Consider 6 crystals that contain zirconium. For each of them, formation energy and mean nearest-neighbour distance were calculated with r2SCAN, using VASP, and the results are collected in the table.

| crystal | structure | formation energy (eV/atom) | mean nearest-neighbour distance (Å) |
|---|---|---|---|
| ZrSnSe4 | Imma | -0.94 | 2.699 |
| CaZrO3 | P4mm | -3.51 | 2.099 |
| Zr2VW3Si3 | Amm2 | -0.43 | 2.569 |
| ZrHfTi6O16 | Pmmm | -3.45 | 1.965 |
| Ba2ZrSnO6 | Fm-3m | -3.10 | 2.250 |
| Zr2SiGeO8 | I-4m2 | -3.14 | 1.760 |

As a rule, though not without exceptions, a higher formation energy goes together with a larger mean nearest-neighbour distance in this table. Zr2SiGeO8 runs against this trend. Its formation energy is higher than that of CaZrO3 (-3.14 eV/atom against -3.51 eV/atom), yet its mean nearest-neighbour distance is smaller (1.760 Å against 2.099 Å). Of all entries, Zr2VW3Si3 shows the highest formation energy (-0.43 eV/atom), while CaZrO3 shows the lowest (-3.51 eV/atom). Both Ba2ZrSnO6 and Zr2SiGeO8 have close values of formation energy (-3.10 eV/atom and -3.14 eV/atom), yet Ba2ZrSnO6 has a mean nearest-neighbour distance of 2.250 Å and Zr2SiGeO8 one of 1.760 Å.